**A table of formation energy, density and volume per atom for crystals that contain lead**

For this table we took 20 crystals that contain lead and ran PBEsol calculations in CP2K 2026.2 to get their formation energy, density and volume per atom. Mean atomic mass was taken straight from the formula rather than from the calculations.

<table>
<tr><th>crystal</th><th>formation energy (eV/atom)</th><th>mean atomic mass (u)</th><th>density (g/cm³)</th><th>volume per atom (Å³)</th></tr>
<tr><td>SrPbO3 (I4/mcm)</td><td>-1.724</td><td>68.56</td><td>7.404</td><td>15.4</td></tr>
<tr><td>NbVGa2Pb4O12 (I4/mmm)</td><td>-1.780</td><td>65.20</td><td>8.809</td><td>12.3</td></tr>
<tr><td>Si4Ge2Pb3C5 (Cm)</td><td>0.535</td><td>67.09</td><td>6.293</td><td>17.7</td></tr>
<tr><td>Sr2TiPbO6 (Amm2)</td><td>-2.413</td><td>52.63</td><td>6.115</td><td>14.3</td></tr>
<tr><td>BaZr2PbO6 (Pmm2)</td><td>-2.973</td><td>62.30</td><td>6.985</td><td>14.8</td></tr>
<tr><td>CdPbS2 (P3m1)</td><td>-0.476</td><td>95.93</td><td>5.317</td><td>30.0</td></tr>
<tr><td>SiGe4Sn2Pb (Pm)</td><td>0.171</td><td>95.40</td><td>5.567</td><td>28.5</td></tr>
<tr><td>HfSnPb2O6 (P4/mmm)</td><td>-2.011</td><td>80.76</td><td>9.560</td><td>14.0</td></tr>
<tr><td>SiPb2N4 (Pm)</td><td>0.519</td><td>71.22</td><td>8.014</td><td>14.8</td></tr>
<tr><td>TaPbP2Cl (Ima2)</td><td>-0.379</td><td>97.11</td><td>7.087</td><td>22.8</td></tr>
<tr><td>ZnPb3Se4 (R-3m)</td><td>-0.482</td><td>125.36</td><td>7.816</td><td>26.6</td></tr>
<tr><td>BaTi2PbO6 (Pmm2)</td><td>-2.819</td><td>53.63</td><td>6.965</td><td>12.8</td></tr>
<tr><td>Sn5PbTe6 (C2/m)</td><td>-0.378</td><td>130.53</td><td>6.629</td><td>32.7</td></tr>
<tr><td>ZrTiPb2O6 (Fm-3m)</td><td>-2.476</td><td>64.95</td><td>8.092</td><td>13.3</td></tr>
<tr><td>Pb4TeSeS2 (P2/m)</td><td>-0.554</td><td>137.44</td><td>7.748</td><td>29.5</td></tr>
<tr><td>Si5Ge6Pb (P3m1)</td><td>0.134</td><td>65.28</td><td>4.627</td><td>23.4</td></tr>
<tr><td>ZrTiPb2O6 (I4mm)</td><td>-2.475</td><td>64.95</td><td>7.998</td><td>13.5</td></tr>
<tr><td>ZrTi2Pb3O9 (Cmmm)</td><td>-2.393</td><td>63.50</td><td>8.146</td><td>12.9</td></tr>
<tr><td>Ba2ZrPbO6 (P4/mmm)</td><td>-2.547</td><td>66.91</td><td>7.123</td><td>15.6</td></tr>
<tr><td>NbInPb2O6 (P4/mmm)</td><td>-1.734</td><td>71.81</td><td>8.521</td><td>14.0</td></tr>
</table>

- There was a rough trend: a larger volume per atom tended to come with a higher mean atomic mass.
- Sr2TiPbO6 and NbVGa2Pb4O12 were among the cases that broke the trend. With 14.3 Å³, Sr2TiPbO6 had a volume per atom that was larger than the 12.3 Å³ of NbVGa2Pb4O12, and still its mean atomic mass of 52.63 u was lower than the 65.20 u of NbVGa2Pb4O12.
- Si5Ge6Pb and HfSnPb2O6 broke the pattern too: Si5Ge6Pb had the larger volume per atom, 23.4 Å³ against 14.0 Å³, yet its mean atomic mass was lower, 65.28 u against 80.76 u.
- CdPbS2 and Pb4TeSeS2 had nearly the same volume per atom, 30.0 Å³ and 29.5 Å³, but clearly different mean atomic masses, 95.93 u and 137.44 u.